Calculated maximum atomic spin moment, electron affinity and ionisation energy of films that contain caesium

The table contains 6 films that contain caesium. For each crystal it shows the maximum atomic spin moment, electron affinity and ionisation energy, calculated with PBEsol in GPAW 26.7.0.

```
crystal,crystal structure,film,max. spin moment of an atom (μB),electron affinity (eV),ionisation energy (eV)
Cs2NaFeF6(110),Fm-3m,9.2 Å,4.1,4.83,5.706
CsNiCl3(11-20),P6_3/mmc,10.6 Å,1.4,4.82,5.191
CsKMnH6(110),F-43m,12.0 Å,3.0,3.13,5.008
CsVBr3(11-20),P6_3/mmc,7.5 Å,2.5,2.69,3.009
Cs2ScCoBr6(10-10),P-3m1,19.7 Å,1.8,2.43,3.259
Cs2NiO2(110),I4/mmm,6.2 Å,1.3,2.38,3.544
```

When the crystals are compared by electron affinity, those with a larger electron affinity mostly also have a larger maximum atomic spin moment. The tendency does not hold for CsNiCl3(11-20) and CsVBr3(11-20). For CsNiCl3(11-20), the electron affinity is 4.82 eV and the maximum atomic spin moment is 1.4 μB. For CsVBr3(11-20), they are 2.69 eV and 2.5 μB. So CsNiCl3(11-20) has the larger electron affinity but the smaller maximum atomic spin moment.

Cs2NaFeF6(110) has the largest maximum atomic spin moment, 4.1 μB. Cs2NiO2(110) has the smallest, 1.3 μB. The electron affinity of Cs2NaFeF6(110) is 4.83 eV and that of CsNiCl3(11-20) is 4.82 eV, almost the same. Their maximum atomic spin moments, 4.1 μB and 1.4 μB, differ clearly.